For 11 crystals that contain chromium, the table gives the volume per atom and density as calculated with PET-MAD-S 1.6 in UPET.

```
crystal,volume per atom (Å³),density (g/cm³)
La4CrWO12 (Amm2),16.1,5.622
SrCrO4 (P2_1/c),14.3,3.944
CrW2TeO12 (Pm),13.4,5.740
CrWTe2O12 (Pmm2),13.3,5.348
CrTe3O12 (Pmm2),13.2,4.916
CrWO6 (P4cc),12.7,5.403
Cr3Ru3P2 (Pm),12.6,8.569
VCr (P4/mmm),12.4,6.894
NbCrN (P4/nmm),11.2,7.870
Cr3GeN (P-42_1m),10.9,7.362
CrMoN2 (P-3m1),9.0,8.081
```

Of all crystals in the table, Cr3Ru3P2 has the highest density (8.569 g/cm³) and SrCrO4 the lowest (3.944 g/cm³). Most crystals that have a higher density show a smaller volume per atom. One departure is seen for La4CrWO12, whose density of 5.622 g/cm³ is higher than the 4.916 g/cm³ of CrTe3O12, while its volume per atom of 16.1 Å³ is larger than the 13.2 Å³ of CrTe3O12. Although La4CrWO12 has the larger volume per atom, it has the higher density. Its mean atomic mass of 54.6 u, against 39.2 u for CrTe3O12, more than makes up for the extra volume. The tendency also fails for Cr3Ru3P2 and Cr3GeN. Cr3Ru3P2 reaches a higher density than Cr3GeN, 8.569 g/cm³ against 7.362 g/cm³, and still ends up with a larger volume per atom: 12.6 Å³ compared with 10.9 Å³. Heavier atoms explain why Cr3Ru3P2 beats Cr3GeN in density despite a larger volume per atom. The mean atomic masses are 65.1 u for Cr3Ru3P2 and 48.5 u for Cr3GeN. The 6 crystals that contain oxygen have a mean density of 5.162 g/cm³, the others one of 7.755 g/cm³.